**Crystals that contain vanadium: c-axis phonon-limited resistivity at 300 K, density and volume per atom**

Each row is one of 11 crystals that contain vanadium, and the columns give its c-axis phonon-limited resistivity at 300 K, density and volume per atom as calculated with r2SCAN using the unnamed plane-wave code.

| crystal | structure | c-axis phonon-limited resistivity at 300 K (μΩ cm) | density (g/cm³) | volume per atom (Å³) |
|---|---|---|---|---|
| Ti3VC4 | I4/mmm | 26 | 5.143 | 9.791 |
| VS | WC type | 11 | 5.248 | 13.131 |
| VMo2SiC4 | P3m1 | 323 | 5.588 | 11.847 |
| VAs | NiAs type | 30 | 6.924 | 15.092 |
| NbVN2 | P-6m2 | 21 | 7.329 | 9.734 |
| HfNbV2N4 | P3m1 | 294 | 9.056 | 9.840 |
| ZrTaVN3 | P-6 | 47 | 9.148 | 11.046 |
| TaNbVN3 | P-6 | 28 | 9.529 | 10.653 |
| TaV | P4/mmm | 51 | 12.204 | 15.776 |
| Ta2VMo3 | P4/mmm | 7 | 12.211 | 15.881 |
| Ta3VN2 | P3m1 | 21 | 13.577 | 12.675 |

Knowing the volume per atom of a crystal here tells you little about its c-axis phonon-limited resistivity at 300 K. For NbVN2 the volume per atom is 9.734 Å³ and the c-axis phonon-limited resistivity at 300 K 21 μΩ cm. For HfNbV2N4 these are 9.840 Å³ and 294 μΩ cm: nearly the same volume per atom, clearly different c-axis phonon-limited resistivity at 300 K.